# Density and mean nearest-neighbour distance across crystals that contain phosphorus

13 crystals that contain phosphorus listed. Their density and mean nearest-neighbour distance were calculated with PBEsol, run in the unnamed plane-wave code.

```
crystal       structure  density (g/cm³)  mean nearest-neighbour distance (Å)
Th2P2SeS         P2_1/m             8.18                               2.8314
Si3P4            P6_3/m             2.32                               2.2420
Th4As3PTe4        I-42m             8.96                               3.0505
Ga3InP4           P-43m             4.35                               2.3883
Al2GaSb2P         I-4m2             4.28                               2.5267
CuAg3Ge4P4S4        R3m             4.71                               2.2642
ThP2             P4/nmm             7.71                               2.8362
VPF                Cmmm             3.95                               2.1150
LiTaInP3           Ama2             4.98                               2.4449
CeGaNi2P           I4mm             7.85                               2.4211
Cd2Sn2Sb3P           C2             5.63                               2.6423
In4B2AsP5            Cm             4.84                               2.1801
Al2In2P3N          P3m1             3.99                               2.2999
```

Where the density is higher, the mean nearest-neighbour distance is mostly larger as well. In4B2AsP5 is an exception with respect to Al2GaSb2P. Its density is higher (4.84 g/cm³ against 4.28 g/cm³), but its mean nearest-neighbour distance is smaller (2.1801 Å against 2.5267 Å). Density runs from 2.32 g/cm³ for Si3P4 up to 8.96 g/cm³ for Th4As3PTe4. The 3 crystals that contain thorium average 8.28 g/cm³ in density. The others average 4.69 g/cm³.